### Calculated mean nearest-neighbour distance and density of states near the Fermi level for crystals of space group Amm2

Here are 12 crystals of space group Amm2. For each one we give the mean nearest-neighbour distance and density of states near the Fermi level, calculated with PBEsol in VASP.

\begin{tabular}{lrr}
\hline
crystal & mean nearest-neighbour distance (Å) & DOS within 0.2 eV of the Fermi level (states/eV per atom) \\
\hline
TiMoH & 1.9148 & 0.67 \\
CaNb2PbO6 & 2.1290 & 0.32 \\
HfNb3CN3 & 2.1860 & 0.31 \\
Ta3W2N5 & 2.1995 & 0.35 \\
W3Mo3B2P2 & 2.2570 & 0.55 \\
NiPt5Si3 & 2.3904 & 0.22 \\
Ni2Ir4Ge3 & 2.4820 & 0.76 \\
LiNi3Cu3Sn & 2.5042 & 0.49 \\
V2Si3Ge & 2.5552 & 0.41 \\
ZrTiVSi3 & 2.6075 & 0.47 \\
La2Ag3Pt3 & 2.8444 & 0.49 \\
In4Ag3 & 2.8967 & 0.35 \\
\hline
\end{tabular}

Sort the crystals by the mean nearest-neighbour distance, and the density of states near the Fermi level shows no clear pattern. The highest density of states near the Fermi level belongs to Ni2Ir4Ge3 (0.76 states/eV per atom). The lowest density of states near the Fermi level belongs to NiPt5Si3 (0.22 states/eV per atom). Ni2Ir4Ge3 and LiNi3Cu3Sn have nearly the same mean nearest-neighbour distance, 2.4820 Å and 2.5042 Å. Their density of states near the Fermi level differs clearly: 0.76 states/eV per atom against 0.49 states/eV per atom.